### Calculated minimum direct gaps of crystals of space group P-6m2

The values of minimum direct gaps in this table are calculated, not measured. They come from mBJ runs in VASP for 7 crystals of space group P-6m2. The crystal structures had been relaxed with PBE+D3(BJ) before these calculations. The mean atomic mass is not a calculated result. It follows from the formula.

```
crystal      minimum direct gap (eV)  mean atomic mass (u)
InS                              1.6                    73
WMoO4                            1.5                    57
WMoS4                            1.5                    68
GeSiC2                           1.0                    31
AlGa3B4P4N4                      0.9                    29
AlBPN                            0.8                    21
AlBAsN                           0.5                    32
```

The minimum direct gap is largest for InS, with 1.6 eV. It is smallest for AlBAsN, with 0.5 eV. Where the mean atomic mass is higher, the minimum direct gap is mostly larger too.

Compare AlBAsN with AlGa3B4P4N4. The mean atomic mass of AlBAsN is higher, at 32 u versus 29 u. Its minimum direct gap, at 0.5 eV versus 0.9 eV, is smaller all the same. Averaged over the 3 crystals that contain boron, the minimum direct gap is 0.7 eV. Averaged over all others, it is 1.4 eV.